## Films that contain gallium compared by ionisation energy, electron affinity and minimum direct gap

The table lists the ionisation energy, electron affinity and minimum direct gap of 17 films that contain gallium, calculated with LDA in CP2K. The geometries used here come from relaxations with PBE.

```
crystal           crystal structure    film  ionisation energy (eV)  electron affinity (eV)  minimum direct gap (eV)
Ga2O3(100)                     C2/m  18.2 Å                   7.479                    5.68                    1.813
AlGaS3(001)                    C2/m  20.6 Å                   6.520                    5.31                    1.421
Al3Ga2As5(11-20)                R3m   6.1 Å                   5.291                    4.98                    0.437
GaCuSe2(110)                  I-42d   6.0 Å                   5.462                    4.70                    1.015
AlGaPN(11-20)                  P3m1   5.2 Å                   5.540                    4.35                    1.524
GaInTeSe(100)                    C2   4.2 Å                   5.414                    4.22                    1.383
GaInAs2(010)                     Cm   8.4 Å                   5.017                    4.17                    0.849
Al3Ga2InSb6(100)                 C2  13.3 Å                   4.856                    4.15                    0.733
GaAlAs2(100)                     C2   8.1 Å                   5.238                    4.14                    1.167
GaIn3Sb4(010)                    Cm   9.3 Å                   4.740                    4.14                    0.679
Ga6As5P(010)                     Cm  12.1 Å                   4.995                    4.12                    0.879
Ga5As4P(11-20)                  R3m   8.1 Å                   5.114                    4.07                    1.201
Ga2In3As4P(100)                Imm2   4.2 Å                   5.205                    4.06                    1.150
Al2Ga3Sb5(11-20)                R3m   4.4 Å                   5.130                    4.03                    1.324
Al4GaAsP4(010)                   Cm   3.9 Å                   6.013                    3.93                    2.184
Ga5AsP4(100)                   Imm2   3.9 Å                   5.657                    3.89                    1.772
Al4GaAs5(11-20)                 R3m   4.1 Å                   5.633                    3.79                    2.031
```

On the whole, the minimum direct gap is larger where the ionisation energy is higher. The tendency does not hold for Al3Ga2As5(11-20) and Ga6As5P(010). Although Al3Ga2As5(11-20) has the higher ionisation energy of the two (5.291 eV, 4.995 eV), its minimum direct gap of 0.437 eV is smaller than the 0.879 eV of Ga6As5P(010). Compare Al3Ga2As5(11-20) and Ga2In3As4P(100): the ionisation energy is 5.291 eV and 5.205 eV, practically the same, but the minimum direct gap is 0.437 eV and 1.150 eV.